For 11 crystals of two elements I calculated the heat capacity at 300 K, Grüneisen parameter, refractive index and linear thermal expansion coefficient at 300 K with PBE, using VASP. The results are in the table.

| crystal | isobaric heat capacity at 300 K (J/(K·mol of atoms)) | Grüneisen parameter at 300 K | long-wavelength refractive index | linear thermal expansion at 300 K (×10⁻⁶/K) |
|---|---|---|---|---|
| LiCl (rock salt) | 25.5 | 2.1 | 1.7 | 50.29 |
| PbF2 (fluorite) | 25.9 | 3.0 | 1.8 | 32.79 |
| Na2S (antifluorite) | 24.3 | 1.3 | 1.9 | 26.34 |
| CaF2 (fluorite) | 22.9 | 1.9 | 1.5 | 20.63 |
| SrTe (rock salt) | 25.1 | 1.5 | 2.4 | 16.56 |
| SrS (rock salt) | 24.2 | 1.5 | 2.2 | 14.51 |
| AlP (zinc blende) | 20.8 | 0.5 | 2.9 | 3.59 |
| AlN (zinc blende) | 15.5 | 0.8 | 2.1 | 3.33 |
| BP (zinc blende) | 14.8 | 0.7 | 3.0 | 3.11 |
| SiC7 (P-43m) | 9.5 | 0.9 | 2.6 | 1.97 |
| BN (wurtzite) | 8.3 | 0.9 | 2.1 | 1.77 |

BP has the highest refractive index in the table, 3.0, and CaF2 has the lowest refractive index, 1.5. As a rule in this table, a larger Grüneisen parameter goes together with a lower refractive index. One pair that does not fit is SrTe (Grüneisen parameter 1.5, refractive index 2.4) and AlN (Grüneisen parameter 0.8, refractive index 2.1). The Grüneisen parameter of SrTe is larger, and still its refractive index is higher.